# Results for crystals of two elements: bulk modulus, longitudinal speed of sound and density

For 6 crystals of two elements, the table gives the bulk modulus, longitudinal speed of sound and density as calculated with EAM in LAMMPS 22 Jul 2025.

| crystal | bulk modulus (GPa) | longitudinal speed of sound (km/s) | density (g/cm³) |
|---|---|---|---|
| Ta3Mo (Fm-3m) | 204 | 4.5 | 15.35 |
| AuPd3 (Cmmm) | 182 | 4.1 | 14.03 |
| CoCu (P4/nmm) | 136 | 4.9 | 8.83 |
| TaCu5 (P6_322) | 132 | 4.2 | 11.20 |
| NiPd (C2/m) | 155 | 4.5 | 10.45 |
| Co9Ag (Amm2) | 175 | 5.3 | 8.98 |

Crystals with a higher density tend to have a lower longitudinal speed of sound, though not without exception. Ta3Mo and TaCu5 go against this tendency: Ta3Mo has the higher density of the two (15.35 g/cm³ against 11.20 g/cm³), yet its longitudinal speed of sound, 4.5 km/s, is higher than that of TaCu5, 4.2 km/s. The longitudinal speed of sound ranges from 4.1 km/s for AuPd3 to 5.3 km/s for Co9Ag.